## Crystals that contain gallium compared by band gap and mean nearest-neighbour distance

Below are 13 crystals that contain gallium with their band gap and mean nearest-neighbour distance, all calculated with RPBE+D3 using VASP.

```
crystal	structure	band gap (eV)	mean nearest-neighbour distance (Å)
AlGaO3	R3	3.71	1.8901
GaAlP2	R3m	1.68	2.3709
GaAlAs2	R3m	0.88	2.4700
Ga3AlAs4	Amm2	0.66	2.4720
GaBP2	P-4m2	0.43	2.1162
AlGaIn2S6	P-6m2	0.32	2.4551
GaAlSb2	R3m	0.31	2.6808
GaInSb2	P3m1	0.00	2.7322
GaBi	zinc blende	0.00	2.7795
Ga4SbAs3	P3m1	0.00	2.5057
GaCuS2	Pmn2_1	0.00	2.4338
Ga2SbAs	P-4m2	0.00	2.5530
AlGaIn2Se6	P-6m2	0.00	2.5987
```

Across GaAlP2 1.68 eV, GaAlAs2 0.88 eV, GaAlSb2 0.31 eV, where one element moves down its group, the band gap drops step by step. Where the mean nearest-neighbour distance is larger, the band gap tends to be smaller. GaAlSb2 and GaCuS2 go against it. Although the mean nearest-neighbour distance of GaAlSb2 (2.6808 Å) is larger than that of GaCuS2 (2.4338 Å), its band gap (0.31 eV) is larger than the 0.00 eV of GaCuS2. Those that contain aluminium, 7 in all, average 1.08 eV in band gap. The remaining crystals average 0.07 eV.